A table of crystals that contain sulfur with their effective electron mass and effective hole mass

We start from a table of 12 crystals that contain sulfur. The columns give the effective electron mass and effective hole mass, which were obtained from GLLB-SC calculations run in GPAW. A relaxation with PBEsol provided the crystal structures for these calculations. The mean atomic mass needs no calculation of the electronic structure. The formula is enough to give it.

```
crystal            electron mass (mₑ)  hole mass (mₑ)  mean atomic mass (u)
ZrSnSe2S2 (C2)                  0.639           0.961                    72
ZnSnSeS (R3m)                   0.519           0.582                    74
Mg3CdS4 (P-43m)                 0.281           0.709                    39
Mg3Te2S (P3m1)                  0.274           0.540                    60
ZrS2 (P4_2/nmc)                 0.246           0.603                    52
Cd4SiS6 (Cc)                    0.233           1.361                    61
Mg2Zn3CdS6 (P31m)               0.229           0.583                    46
MgZnCd2S4 (I-4)                 0.228           0.508                    55
Zn3CdSeS3 (Cm)                  0.178           0.422                    60
ZnHgSnSe2S2 (C2)                0.173           0.352                    87
Cd6SeS5 (Cm)                    0.160           0.397                    76
Cd3Te2S (Imm2)                  0.105           0.233                   104
```

- If we sort by effective hole mass, Cd4SiS6 comes out on top with 1.361 mₑ and Cd3Te2S ends up last with 0.233 mₑ.
- Comparing the columns, crystals with a larger effective electron mass mostly have a larger effective hole mass as well.
- An exception appears with ZnSnSeS and Cd4SiS6. Although ZnSnSeS has the larger effective electron mass (0.519 mₑ against 0.233 mₑ), its effective hole mass of 0.582 mₑ is smaller than the 1.361 mₑ of Cd4SiS6.
- The same kind of exception turns up again for Mg3Te2S and Mg2Zn3CdS6. Here Mg3Te2S has the larger effective electron mass, 0.274 mₑ against 0.229 mₑ for Mg2Zn3CdS6, yet its effective hole mass of 0.540 mₑ is smaller than the 0.583 mₑ found for Mg2Zn3CdS6.